I run r2SCAN+rVV10 calculations in the unnamed plane-wave code for 11 manganese-doped crystals, and the table shows the resulting gap between filled and empty levels and substitution energy.

```
crystal   crystal structure                      defect  gap between filled and empty levels (eV)  substitution energy (eV)
Mo3Te4                  R-3  Mn-doped, cell of 28 atoms                                      0.00                       0.5
HgTe            zinc blende  Mn-doped, cell of 32 atoms                                      0.00                      −0.8
WS2                P6_3/mmc  Mn-doped, cell of 24 atoms                                      0.00                       2.0
GaN             zinc blende  Mn-doped, cell of 32 atoms                                      0.00                       1.5
RuP2                   Pnnm  Mn-doped, cell of 24 atoms                                      0.22                       0.9
Cu2AgPS4              I-42m  Mn-doped, cell of 32 atoms                                      0.27                       0.0
Si2N2O               Cmc2_1  Mn-doped, cell of 40 atoms                                      0.96                       4.2
GeSe                   Pnma  Mn-doped, cell of 32 atoms                                      1.04                      −0.7
SnS2                 P6_3mc  Mn-doped, cell of 54 atoms                                      1.22                      −0.5
MgSe            zinc blende  Mn-doped, cell of 54 atoms                                      2.87                       1.1
CaF2               fluorite  Mn-doped, cell of 24 atoms                                      4.95                       4.3
```

I see no clear relation between the gap between filled and empty levels and the substitution energy in this table. Mn-doped HgTe has the lowest substitution energy, −0.8 eV, and Mn-doped CaF2 the highest, 4.3 eV.

The defect energies are for neutral defects, with atoms exchanged with the pure elements.